# Elastic constant C44, mean nearest-neighbour distance and elastic constant C11 in crystals of space group P6/mmm

Below are 9 crystals of space group P6/mmm. For each, the table gives elastic constant C44, mean nearest-neighbour distance and elastic constant C11, calculated with PET-OMat-S in UPET.

\begin{tabular}{lrrr}
\hline
crystal & C44 (GPa) & mean nearest-neighbour distance (Å) & C11 (GPa) \\
\hline
TaB2 & 224 & 2.009 & 594 \\
ZrCo3P2 & 58 & 2.361 & 305 \\
SrNi5 & 65 & 2.518 & 167 \\
LuCu5 & 41 & 2.549 & 172 \\
NaLaCu10 & 40 & 2.564 & 128 \\
Hf4Zn3 & 41 & 2.751 & 171 \\
GdPt5 & 76 & 2.761 & 265 \\
LaRu3Sn2 & 71 & 2.797 & 176 \\
YRu3Pb2 & 54 & 2.833 & 159 \\
\hline
\end{tabular}

Elastic constant C11 and elastic constant C44 tend to move together. Where the elastic constant C11 is higher, the elastic constant C44 is mostly higher. Not every crystal fits. ZrCo3P2 has a higher elastic constant C11 than LaRu3Sn2 (305 GPa against 176 GPa), but a lower elastic constant C44 (58 GPa against 71 GPa). Elastic constant C44 spans from 40 GPa for NaLaCu10 to 224 GPa for TaB2. So TaB2 has the highest elastic constant C44 and NaLaCu10 the lowest elastic constant C44.